### Calculated maximum atomic spin moment, work function and density of states near the Fermi level for films with (110) faces

This table covers 9 films with (110) faces. Its columns hold the maximum atomic spin moment, work function and density of states near the Fermi level, which we obtain from LDA calculations in SIESTA. The calculations start from crystal structures that PBEsol has already relaxed.

| crystal | crystal structure | film | max. spin moment of an atom (μB) | work function (eV) | DOS within 0.2 eV of the Fermi level (states/eV per atom) |
|---|---|---|---|---|---|
| Ni(110) | fcc | 11.0 Å | 0.722 | 4.37 | 1.89 |
| Ni3Pd(110) | Pmmm | 8.3 Å | 0.713 | 5.36 | 1.82 |
| CoNi2Pt3(110) | P4/mmm | 5.7 Å | 1.929 | 5.47 | 1.71 |
| FeCoNi2(110) | P4mm | 6.9 Å | 2.912 | 4.59 | 1.26 |
| Fe3Sn(110) | Fm-3m | 6.3 Å | 2.520 | 4.61 | 1.04 |
| FeCoB(110) | Fmmm | 5.3 Å | 2.797 | 4.59 | 0.96 |
| VPtSi(110) | half-Heusler | 6.1 Å | 1.226 | 4.63 | 0.90 |
| FeCo(110) | CsCl type | 4.0 Å | 2.782 | 4.91 | 0.79 |
| MnRh2Sn(110) | Heusler | 8.8 Å | 3.926 | 4.69 | 0.60 |

Of all entries, Ni(110) shows the highest density of states near the Fermi level (1.89 states/eV per atom), while MnRh2Sn(110) shows the lowest density of states near the Fermi level (0.60 states/eV per atom). Where the density of states near the Fermi level is higher, the maximum atomic spin moment tends to be smaller. FeCoNi2(110) and VPtSi(110) break the tendency. The density of states near the Fermi level is higher for FeCoNi2(110) (1.26 states/eV per atom, against 0.90 states/eV per atom), while the maximum atomic spin moment is larger for FeCoNi2(110) (2.912 μB, against 1.226 μB). The mean density of states near the Fermi level comes to 1.67 states/eV per atom for the 4 crystals that contain nickel, against 0.86 states/eV per atom for the rest.